**Results on volume per atom and density for crystals that contain hafnium**

This report covers 7 crystals that contain hafnium. Their volume per atom and density were obtained from CHGNet 0.3.0+D3(BJ) calculations carried out in the chgnet package and are given in the following table. The mean atomic mass listed in the table is not a result of the calculations but follows directly from the chemical formula.

```
crystal	structure	volume per atom (Å³)	mean atomic mass (u)	density (g/cm³)
ZrHfSiO6	P2	20.8	44	3.499
HfSn3S8	P-3m1	22.0	66	4.978
HfSnS4	P-3m1	21.9	71	5.385
HfS3	P2_1/m	19.5	69	5.854
ZrHfSe4	P-4m2	22.8	98	7.116
ZrHf3Si4S4	I4mm	16.4	72	7.304
HfSe2	Pa-3	23.3	112	7.994
```

Among all entries, the density is highest for HfSe2, with 7.994 g/cm³, and lowest for ZrHfSiO6, with 3.499 g/cm³. In general, the higher the density, the higher the mean atomic mass, with some exceptions. One departure from the trend concerns HfS3 and HfSnS4. With a density of 5.854 g/cm³, HfS3 lies above HfSnS4 at 5.385 g/cm³, but its mean atomic mass, 69 u, is lower than that of HfSnS4, 71 u. Its heavier atoms notwithstanding, HfSnS4 is less dense than HfS3. The explanation lies in the volume per atom, which is 21.9 Å³ for HfSnS4 and 19.5 Å³ for HfS3.